**Work function and density of states near the Fermi level in a set of single layers**

Listed here are 8 single layers together with their work function and density of states near the Fermi level. The values come from r2SCAN calculations run in VASP. All geometries had been relaxed with PBE+D3(BJ) prior to the calculations reported here.

```json
[
  {"crystal": "ZrSnSe4", "work function (eV)": 6.1, "DOS within 0.2 eV of the Fermi level (states/eV per atom)": 0.164},
  {"crystal": "TaSbSe4", "work function (eV)": 5.5, "DOS within 0.2 eV of the Fermi level (states/eV per atom)": 0.278},
  {"crystal": "YCI", "work function (eV)": 4.4, "DOS within 0.2 eV of the Fermi level (states/eV per atom)": 0.298},
  {"crystal": "TaS2", "work function (eV)": 5.1, "DOS within 0.2 eV of the Fermi level (states/eV per atom)": 0.467},
  {"crystal": "TaWTe4", "work function (eV)": 5.0, "DOS within 0.2 eV of the Fermi level (states/eV per atom)": 0.573},
  {"crystal": "VS2", "work function (eV)": 5.5, "DOS within 0.2 eV of the Fermi level (states/eV per atom)": 0.750},
  {"crystal": "NbS2", "work function (eV)": 6.2, "DOS within 0.2 eV of the Fermi level (states/eV per atom)": 0.841},
  {"crystal": "YCl", "work function (eV)": 4.8, "DOS within 0.2 eV of the Fermi level (states/eV per atom)": 1.613}
]
```

Of all entries, ZrSnSe4 shows the lowest density of states near the Fermi level, 0.164 states/eV per atom, while YCl shows the highest, 1.613 states/eV per atom. Across these entries, the work function and the density of states near the Fermi level vary without an evident pattern between them.